### Calculated bulk modulus, Debye temperature and minimum optical phonon frequency of crystals that contain sulfur

We calculated the bulk modulus, Debye temperature and minimum optical phonon frequency for 14 crystals that contain sulfur and collected the results in the table below. The method was SevenNet-0, and the program was SevenNet. The column with the mean atomic mass was taken from the formulas, not from the calculations.

```
crystal      structure  bulk modulus (GPa)  elastic Debye temperature (K)  min. optical phonon at Γ (cm⁻¹)  mean atomic mass (u)
ScAgS2            P3m1                62.1                         238.88                             42.0                 54.24
MgSn4Se2S3          Cm                44.6                         219.04                             24.4                 75.33
LiGaSeS     I2_12_12_1                34.7                         260.90                             81.2                 46.92
Zn2CdHgS4         P3m1                56.1                         230.35                             31.8                 71.50
MnCr4FeS8        F-43m                43.9                         316.06                             92.0                 41.09
Sn4Se3S5            Cm                29.0                         201.22                             35.9                 72.67
CaZn6CdS8        P-42m                62.8                         281.13                             60.9                 50.08
Be3CdTe2S2        Cmm2                55.7                         263.31                             59.1                 57.35
CaSnSO2         P4/mmm               106.6                         467.22                           -214.5                 44.57
Rb2Al2SO3         R-3m                63.1                         367.07                           -113.6                 38.12
Be7HgTe2S6        P3m1                63.8                         327.20                             25.1                 44.45
ZnAg2GeS4        I-42m                52.7                         223.76                             50.8                 60.25
Al2TeS2         I4_1md                20.0                         241.63                             55.3                 49.14
NiPt3S4           Pmmm               115.8                         198.81                             44.1                 96.52
```

The Debye temperature was highest for CaSnSO2 at 467.22 K and lowest for NiPt3S4 at 198.81 K. Next we compared the Debye temperature with the mean atomic mass. Crystals with a higher Debye temperature mostly had a lower mean atomic mass, though not in every case. The trend breaks for CaZn6CdS8 and LiGaSeS. Although the Debye temperature of CaZn6CdS8 is higher (281.13 K, compared with 260.90 K for LiGaSeS), the mean atomic mass of CaZn6CdS8 is higher (50.08 u, compared with 46.92 u). When we read the phonon table, we treated every negative frequency as an imaginary one. An imaginary frequency indicated that the structure was not stable in this form.